## Shear modulus and density of crystals of space group C2/m from calculation

We calculate the shear modulus and density of 10 crystals of space group C2/m with PET-OMat-S, using UPET 0.3.1, and collect the results in the table below.

```
crystal,shear modulus (GPa),density (g/cm³)
ZrNbN2,102,7.6
ScTaPb2O6,71,8.9
Pb5SeS4,25,7.5
NbV2IrO8,96,6.5
Fe4Co2NiPt,62,10.3
Ga2Ru3Sb2,38,8.5
Li3Al2NiO6,83,3.8
Ta3NbC4,175,12.6
MnNiSb6,45,7.1
Sc3In2N5,108,6.0
```

The density goes up and down with no clear dependence on the shear modulus. Of all entries, Ta3NbC4 shows the highest shear modulus (175 GPa) and Pb5SeS4 the lowest (25 GPa).